Crystals that contain tungsten: density and volume per atom

This table holds calculated density and volume per atom for 16 crystals that contain tungsten. The method is PET-OMAD-S+D3(BJ), the program UPET 0.3.1. The mean atomic mass is not a calculated result but follows from the formula.

| crystal | structure | density (g/cm³) | volume per atom (Å³) | mean atomic mass (u) |
|---|---|---|---|---|
| WMoO4 | Cm | 8.50 | 11.2 | 57.3 |
| TiWO5 | Pmm2 | 6.34 | 11.7 | 44.5 |
| BaSrZnWO6 | F-43m | 7.51 | 12.6 | 57.0 |
| WSiO5 | I4mm | 4.73 | 14.6 | 41.7 |
| WMoS4 | C2/m | 6.88 | 16.4 | 68.0 |
| WMo3Se2S6 | P3m1 | 6.74 | 16.9 | 68.5 |
| W2SeS3 | Pmn2_1 | 8.76 | 17.2 | 90.5 |
| TiWO5 | I4mm | 4.30 | 17.2 | 44.5 |
| WSeS | R3m | 9.30 | 17.6 | 98.3 |
| WSeS | P6_3mc | 9.27 | 17.6 | 98.3 |
| W3MoSe5S3 | Cm | 8.79 | 17.9 | 94.9 |
| WPBr | R3m | 9.03 | 18.1 | 98.2 |
| W2TeS3 | Pmn2_1 | 8.96 | 18.3 | 98.6 |
| W4Se7S | Pm | 9.85 | 18.6 | 110.0 |
| WMoTeSe3 | P3m1 | 9.03 | 19.8 | 107.4 |
| W4Te3Se5 | Cm | 10.26 | 20.4 | 126.1 |

As a rule, where the mean atomic mass is higher, the density is higher too. One exception is WMoTeSe3. Its mean atomic mass is higher than that of WSeS (R3m), 107.4 u against 98.3 u, but its density is lower, 9.03 g/cm³ against 9.30 g/cm³. W4Te3Se5 has the highest density, 10.26 g/cm³, and TiWO5 (I4mm) the lowest, 4.30 g/cm³.